The table lists net spin moment per atom, band gap on the k-point mesh and formation energy for 12 crystals that contain zinc, calculated with PBE+U in VASP 6.6.1. Zero stands for any gap under 0.1 eV. The mean atomic mass is given by the formula rather than calculated.

```
crystal	structure	mean atomic mass (u)	net moment per atom (μB)	gap on the k-point mesh (eV)	formation energy (eV/atom)
CaMn4Zn3O12	Im-3	32.4	0.6	0.0	-1.919
Na2Zn2Co4O7	P4_2nm	35.0	0.0	0.8	-1.433
MnZn2O3	Immm	38.9	0.0	0.4	-1.744
Mn9Zn3O16	C2	33.8	0.2	1.3	-2.000
EuZn10Cd	I4_1/amd	76.5	0.0	0.0	-0.186
Nb2Zn2Cr2O9	P1	37.6	0.5	0.5	-2.381
Mn4ZnFeO8	F-43m	33.5	0.9	0.0	-1.887
Ta2Zn2Cr2O9	C2	49.4	0.5	0.9	-2.513
VZn2SeO7	P2_1	33.9	0.1	0.0	-1.683
Na2ZnCrF7	Imma	26.9	0.3	3.9	-2.952
Eu2Zn3Si	Pmc2_1	88.0	2.4	0.0	-0.337
Ta2Mn2Zn2O9	P-3c1	49.8	0.0	2.3	-2.583
```

If the table is split, the 3 crystals that contain chromium come to a mean band gap on the k-point mesh of 1.8 eV, the rest to 0.5 eV. In this table, a higher formation energy usually comes with a smaller band gap on the k-point mesh. The tendency fails for Na2Zn2Co4O7 compared with CaMn4Zn3O12. Its formation energy is higher (-1.433 eV/atom against -1.919 eV/atom), but its band gap on the k-point mesh is larger (0.8 eV against 0.0 eV).